Calculations with rigid-ion Morse in LAMMPS 22 Jul 2025 gave density, minimum optical phonon frequency and maximum zone-centre phonon frequency without LO shift for 10 crystals that contain oxygen. The table collects the results.

```
crystal        structure  density (g/cm³)  min. optical phonon at Γ (cm⁻¹)  max. phonon at Γ, no LO shift (cm⁻¹)
GeO2            P4_2/mnm              6.2                           217.80                                   975
SiGe2SnO8           Cmm2              6.0                           132.93                                   965
ZrSi2GeO8             Pm              5.0                          −161.31                                   990
Sr2CaZr2O7          I4mm              4.7                           −96.51                                   908
Mg3Zr2O7          Cmc2_1              4.4                           −25.00                                   867
Sc2ZrSiO7         Cmc2_1              4.0                          −149.69                                  1084
SnSiO4              C2/c              3.2                           −36.17                                  1058
MgO                  R3m              2.8                            84.83                                   689
SiO2              P6_422              2.4                           −75.83                                  1077
Li2O        antifluorite              2.0                           487.40                                   561
```

The density is highest for GeO2 (6.2 g/cm³). It is lowest for Li2O (2.0 g/cm³). Sorting the table by the maximum zone-centre phonon frequency without LO shift does not bring the densities into any clear order. The mean density is 5.7 g/cm³ for crystals that contain germanium. There are 3 of them. The remaining crystals average 3.4 g/cm³.

Some phonon frequencies in the table may be negative. Each negative value represents an imaginary frequency. An imaginary frequency marks the structure as unstable in this form.